The table lists formation energy, shear modulus, bulk modulus and effective electron mass for 11 crystals that contain hafnium. All values were calculated with PBE+D3(BJ) in the unnamed plane-wave code.

```
crystal,structure,formation energy (eV/atom),shear modulus (GPa),bulk modulus (GPa),electron mass (mₑ)
HfSn3Se2S6,C2/m,-0.721,21,35,0.479
HfSnSe2S2,P3m1,-0.972,22,35,0.407
HfPt3S8,C2/m,-0.702,25,43,0.483
ZrHf2PtS8,P-1,-1.302,26,38,0.512
Hf3Se5S,P31m,-1.389,27,36,0.430
Hf2Se3S,P-3m1,-1.416,27,37,0.390
Hf3SeS5,P31m,-1.632,28,38,0.531
Hf4SeS7,P3m1,-1.647,28,38,0.512
Hf3SeS5,P3m1,-1.632,28,39,0.549
HfS2,CdI2 type,-1.694,28,39,0.556
Zr3Hf4TiS16,P-3m1,-1.642,29,40,0.589
```

No crystal here exceeds Zr3Hf4TiS16 in effective electron mass, at 0.589 mₑ. None falls below Hf2Se3S, at 0.390 mₑ. The effective electron mass and the shear modulus tend to rise together. Crystals with a larger effective electron mass mostly have a higher shear modulus. Compare HfSn3Se2S6 with Hf2Se3S. The effective electron mass of HfSn3Se2S6 is larger, at 0.479 mₑ against 0.390 mₑ. The shear modulus of HfSn3Se2S6 is lower, at 21 GPa against 27 GPa. This breaks the trend. The 7 crystals that contain selenium have a mean effective electron mass of 0.471 mₑ. The others average 0.535 mₑ.

The results do not establish that every crystal can be made. Some exist only on paper.